**Crystals that contain gallium: density and volume per atom**

Listed are 12 crystals that contain gallium with their density and volume per atom, as calculated with PET-MAD-S 1.6 in UPET 0.3.1. Unlike the other quantities, the mean atomic mass is taken from the formula rather than calculated.

```
crystal     structure  density (g/cm³)  mean atomic mass (u)  volume per atom (Å³)
ScAlGa2N4       P-42m              4.7                    33                  11.9
GaAlN2         Pca2_1              4.8                    31                  10.9
Ga2SiTe          P3m1              4.8                    74                  25.7
AlGa3As2N2       Cmm2              5.3                    52                  16.3
Ga3In2As5       I-4m2              5.4                    81                  25.0
Ga3AsN2          P3m1              5.9                    52                  14.6
AlGaIn2N4         I-4              6.1                    48                  13.0
ScNbGa2Sb2       Amm2              7.2                    87                  19.9
AlGaNi2        P4/mmm              7.5                    54                  11.8
Ga3Cd5           Pmmm              7.8                    96                  20.5
TaGaC2            R3m              8.5                    69                  13.4
GaIr             Pnma             14.7                   131                  14.8
```

The volume per atom ranges from 10.9 Å³ for GaAlN2 to 25.7 Å³ for Ga2SiTe. A larger volume per atom tends to go with a higher mean atomic mass. Although the volume per atom of Ga2SiTe is larger than that of GaIr (25.7 Å³ against 14.8 Å³), its mean atomic mass is lower (74 u against 131 u). AlGa3As2N2 and TaGaC2 also depart from the tendency: AlGa3As2N2 has the larger volume per atom (16.3 Å³ against 13.4 Å³), yet its mean atomic mass is lower (52 u against 69 u). The mean volume per atom is 12.8 Å³ for the 5 crystals that contain aluminium and 19.1 Å³ for the remainder. The volume per atom of Ga3AsN2 (14.6 Å³) is close to that of GaIr (14.8 Å³), while the mean atomic mass is 52 u and 131 u respectively.